### Crystals of space group P4/nmm that contain fluorine compared by formation energy, minimum optical phonon frequency and minimum direct gap

The table lists the formation energy, minimum optical phonon frequency and minimum direct gap of 7 crystals of space group P4/nmm that contain fluorine, all calculated with PBE in VASP.

```
crystal,formation energy (eV/atom),min. optical phonon at Γ (cm⁻¹),minimum direct gap (eV)
BaClF,-3.3028,76.9,5.444
BaBrF,-3.1757,69.9,4.863
BaIF,-2.9693,58.3,4.033
SrAgOF,-1.9850,-169.5,0.377
BaCdBiF,-1.7221,20.9,0.187
BaZnNF,-1.4828,45.4,1.554
Ag2BrF,-0.6743,-58.3,1.688
```

On the whole, the crystals with the higher minimum optical phonon frequency have the lower formation energy. The tendency fails for BaZnNF against SrAgOF: the minimum optical phonon frequency of BaZnNF is higher (45.4 cm⁻¹ versus -169.5 cm⁻¹), and still its formation energy is higher (-1.4828 eV/atom versus -1.9850 eV/atom). Ag2BrF has the highest formation energy in the table, -0.6743 eV/atom, and BaClF has the lowest formation energy, -3.3028 eV/atom. When the table shows a frequency below zero, it reports an imaginary mode. That mode signals that the structure is not stable as it stands.